Maximum atomic spin moment and substitution energy for a set of point defects in crystals that contain oxygen

For this exercise we computed the maximum atomic spin moment and substitution energy of 9 point defects in crystals that contain oxygen with LDA, using VASP, and collected the results in the following table.

| crystal | crystal structure | defect | max. spin moment of an atom (μB) | substitution energy (eV) |
|---|---|---|---|---|
| Si2GeO6 | C2 | Ga-doped, cell of 36 atoms | 0.13 | 2.230 |
| Si2N2O | Cmc2_1 | Cl-doped, cell of 30 atoms | 0.15 | 6.693 |
| SrCaO2 | R-3m | As-doped, cell of 28 atoms | 0.31 | 7.709 |
| TiNbPb2O6 | P4/mmm | V-doped, cell of 40 atoms | 1.37 | 1.893 |
| ScIn3O6 | R3 | Cd-doped, cell of 40 atoms | 0.10 | 3.181 |
| SrO | rock salt | P-doped, cell of 32 atoms | 0.29 | 7.169 |
| FeCoC2O6 | R-3 | In-doped, cell of 40 atoms | 3.54 | −1.133 |
| CsAlO2 | Fd-3m | Ge-doped, cell of 32 atoms | 0.17 | 6.049 |
| VMnO4 | Cmmm | Pt-doped, cell of 24 atoms | 2.33 | 3.386 |

A plot of the substitution energy against the maximum atomic spin moment would show the points scattered without a clear trend. As for the substitution energy, the two ends of the range are marked by As-doped SrCaO2 with 7.709 eV and by In-doped FeCoC2O6 with −1.133 eV.

Each defect is neutral, and its energy is given relative to atoms exchanged with the pure elements.